**Calculated mean nearest-neighbour distance and formation energy for crystals of space group F-43m**

We consider 19 crystals of space group F-43m. Their mean nearest-neighbour distance and formation energy were computed in SevenNet at the SevenNet-l3i5 level and are listed below. The mean atomic mass in the table was not computed. It is fixed by the chemical formula.

| crystal | mean atomic mass (u) | mean nearest-neighbour distance (Å) | formation energy (eV/atom) |
|---|---|---|---|
| MgZnAgSn | 79.07 | 2.9771 | -0.03 |
| CuAuPtSn | 143.58 | 2.8071 | -0.13 |
| MgZnAgSi | 56.41 | 2.8005 | 0.09 |
| CuAgPtSn | 121.30 | 2.7917 | -0.15 |
| Nb4AlTe8 | 109.19 | 2.7184 | -0.47 |
| Ta4AlTe8 | 136.28 | 2.7159 | -0.37 |
| Cu2AuPt | 129.79 | 2.6790 | 0.04 |
| TiCu2Au | 92.98 | 2.6713 | -0.21 |
| V4AlTe8 | 96.27 | 2.6608 | -0.40 |
| ZnCoRuGe | 74.50 | 2.5614 | -0.14 |
| MnCoNiSi | 50.16 | 2.4458 | -0.40 |
| LiZr4CuS8 | 49.42 | 2.4096 | -1.43 |
| Cr4AlCuS8 | 39.64 | 2.3211 | -0.79 |
| BaSrDyTaO6 | 66.44 | 2.2270 | -3.15 |
| SrCaHfNbO6 | 49.51 | 2.2105 | -2.97 |
| BaCaGaRuO6 | 44.42 | 2.1507 | -1.91 |
| CaNdTaZnO6 | 52.66 | 2.1484 | -2.62 |
| ZnAl4CdO8 | 29.55 | 1.9574 | -2.52 |
| Li6AsClO5 | 17.85 | 1.9555 | -1.87 |

Crystals with a larger mean nearest-neighbour distance tend to have a higher formation energy as well. The rule is not strict. Nb4AlTe8 is an exception. Its mean nearest-neighbour distance is larger than that of ZnCoRuGe (2.7184 Å against 2.5614 Å). Yet its formation energy, -0.47 eV/atom, is lower than that of ZnCoRuGe, -0.14 eV/atom.